Calculated band gap and formation energy for crystals of space group Fmm2 that contain sulfur

The table below lists the band gap and formation energy of 8 crystals of space group Fmm2 that contain sulfur, calculated with r2SCAN in GPAW. No calculation is needed for the mean atomic mass, which is fixed by the formula of each crystal.

| crystal | mean atomic mass (u) | band gap (eV) | formation energy (eV/atom) |
|---|---|---|---|
| Rb2Sr8Si3S5 | 62.03 | 0.00 | −1.149 |
| Cs4Ge3S3 | 84.57 | 0.00 | −0.683 |
| Cs4Si3S3 | 71.21 | 0.00 | −0.642 |
| ZnAu2GeSe2S2 | 94.25 | 0.00 | −0.257 |
| In4TeSe2S | 97.11 | 0.15 | −0.510 |
| ZnCu2GeSe2S2 | 60.90 | 0.38 | −0.501 |
| ZnAg2GeSe2S2 | 71.98 | 0.41 | −0.413 |
| BaAg2GeSe2S2 | 80.97 | 0.68 | −0.884 |

The highest formation energy in the table is found for ZnAu2GeSe2S2 (−0.257 eV/atom), and the lowest formation energy for Rb2Sr8Si3S5 (−1.149 eV/atom). When formation energy is compared with mean atomic mass, no clear pattern is found for these crystals. A pair with nearly identical formation energy is In4TeSe2S and ZnCu2GeSe2S2, at −0.510 eV/atom and −0.501 eV/atom. Their values of mean atomic mass, 97.11 u and 60.90 u, are quite different.